### Values of band gap and effective electron mass across crystals of three elements

This table holds the band gap and effective electron mass for 13 crystals of three elements. None of it is measured: the numbers were computed with PBE+D3(BJ), using GPAW. The atomic positions and cell shapes used here were obtained earlier with PBE. We list the mean atomic mass for reference only, since it comes from the formula and not from the calculations.

```
crystal	structure	band gap (eV)	electron mass (mₑ)	mean atomic mass (u)
GaBi3O6	R3	2.2	1.52	79
AgIO3	P6_3	2.2	1.21	57
LiSbO3	R-3	2.9	0.44	35
LiBiO3	R-3	1.2	0.37	53
LuGaO3	R3c	3.0	0.35	59
Al2AsP	R3m	1.4	0.33	40
ZnSiO3	R32	3.0	0.31	28
LiGaC	P6_3/mmc	1.1	0.27	30
Al2SbAs	Pca2_1	1.2	0.17	63
Al2SbAs	Pmc2_1	0.9	0.13	63
MgZn3Se4	Cm	1.4	0.11	67
Cd3HgS4	P3m1	0.6	0.08	83
Ga5As4P	I-4	0.5	0.03	68
```

The effective electron mass ranges from 0.03 mₑ for Ga5As4P up to 1.52 mₑ for GaBi3O6. There is a rough trend in the table: a larger band gap mostly comes with a larger effective electron mass. For LuGaO3 and GaBi3O6 the rule breaks down. The band gap is 3.0 eV for LuGaO3 and 2.2 eV for GaBi3O6, while the effective electron mass is 0.35 mₑ for LuGaO3 and 1.52 mₑ for GaBi3O6, so the effective electron mass of LuGaO3 is smaller. The mean effective electron mass is 0.70 mₑ among the 6 crystals that contain oxygen and 0.16 mₑ among the rest.